For 9 films with (110) faces, the table lists the ionisation energy, electron affinity and minimum direct gap as computed with LDA. I ran all calculations in Quantum ESPRESSO 7.5. For the crystal structures, I relied on a prior relaxation performed with PBE.

```
crystal        crystal structure                    film  ionisation energy (eV)  electron affinity (eV)  minimum direct gap (eV)
SiO2(110)                    I-4                   6.3 Å                    8.40                    5.07                     3.34
InN(110)             zinc blende                   5.4 Å                    5.50                    4.96                     0.74
PbSe(110)              rock salt                  19.8 Å                    4.79                    4.59                     0.20
AlB2P3(110)               Cmc2_1                  15.5 Å                    5.21                    4.34                     1.38
SiC(110)             zinc blende        15.5 Å, H-capped                    5.22                    3.58                     1.65
Sc2Si2O7(110)               C2/m                  10.3 Å                    7.50                    3.52                     4.05
MgO(110)               rock salt                   6.0 Å                    5.10                    3.14                     1.96
CsKI2(110)                     –  11 Å, K at the surface                    5.61                    2.53                     3.08
LaH3(110)                  Fm-3m                   5.9 Å                    2.89                    1.98                     0.95
```

I find the largest minimum direct gap for Sc2Si2O7(110) and the smallest for PbSe(110), at 4.05 eV and 0.20 eV respectively. A higher ionisation energy mostly goes along with a larger minimum direct gap in this set. An exception: InN(110) has a higher ionisation energy than MgO(110) (5.50 eV against 5.10 eV), yet its minimum direct gap of 0.74 eV is smaller than the 1.96 eV of MgO(110). I find a mean minimum direct gap of 3.12 eV for the 3 crystals that contain oxygen, and of 1.33 eV for all others.